**Point defects in crystals that contain nitrogen compared by distance to the site's neighbours, maximum gap near the Fermi level and change in volume per atom**

Each row gives one of 10 point defects in crystals that contain nitrogen. The columns hold the distance to the site's neighbours, maximum gap near the Fermi level and change in volume per atom, as calculated with PBE in the unnamed plane-wave code.

```
crystal    crystal structure                      defect  mean distance to neighbours (Å)  max. gap near the Fermi level (eV)  change in volume (%)
B2PN                   P-4m2                       25% S                            1.933                                0.50                  −0.5
Sc3InN4                 C2/m  Sn-doped, cell of 32 atoms                            2.256                                0.84                  −0.4
Sc3In2N5                C2/m                    12.5% Cd                            2.394                                1.64                   0.2
Al2InN3                 P3m1                    11.1% Sn                            2.079                                1.08                   0.3
YSc4InN6                  C2   C-doped, cell of 36 atoms                            2.328                                0.49                   0.7
Sc4AlInN6               C2/m                     16.7% O                            2.318                                1.11                   0.7
GaAlN2                  P3m1  Ge-doped, cell of 32 atoms                            1.986                                2.11                   1.8
AlN              zinc blende  Se-doped, cell of 54 atoms                            2.288                                2.91                   3.1
Sc2GaInN4               P3m1  Se-doped, cell of 32 atoms                            2.572                                0.95                   4.9
InAlN2                    Cm  Sb-doped, cell of 36 atoms                            2.481                                0.22                   6.3
```

Of all entries, Se-doped AlN shows the largest maximum gap near the Fermi level (2.91 eV). The smallest maximum gap near the Fermi level belongs to Sb-doped InAlN2 (0.22 eV). These data show no clear trend of distance to the site's neighbours with maximum gap near the Fermi level. The mean maximum gap near the Fermi level is 0.90 eV for the 7 crystals that contain indium. It is 1.84 eV for the remaining ones.